We now look at 10 crystals of space group P4/mmm that contain bromine. Their electronic permittivity, elastic constant C13 and shear modulus, as given below, come from PBEsol calculations carried out in VASP 6.6.1.

\begin{tabular}{lrrr}
\hline
crystal & electronic relative permittivity & C13 (GPa) & shear modulus (GPa) \\
\hline
K2IBr & 2.8 & 3.97 & 6.9 \\
Sc2BiBrO4 & 4.6 & 61.21 & 23.1 \\
Tl3I2Br & 7.4 & 15.55 & 10.0 \\
Tl2IBr & 6.0 & 5.16 & 7.3 \\
Cs3I2Br & 3.4 & 7.08 & 8.0 \\
K3I2Br & 3.3 & 4.70 & 6.9 \\
NaLiBr2 & 3.2 & 12.13 & 14.6 \\
NaAgBr2 & 4.7 & 22.57 & 12.2 \\
RbKIBr & 2.7 & 3.53 & 6.4 \\
Rb3I2Br & 3.3 & 5.87 & 7.8 \\
\hline
\end{tabular}

Crystals with a higher elastic constant C13 mostly have a higher shear modulus as well, although this is a tendency rather than a strict rule. Compare Tl3I2Br with NaLiBr2. Although the elastic constant C13 of Tl3I2Br (15.55 GPa) is higher than that of NaLiBr2 (12.13 GPa), the shear modulus of Tl3I2Br (10.0 GPa) is lower than that of NaLiBr2 (14.6 GPa).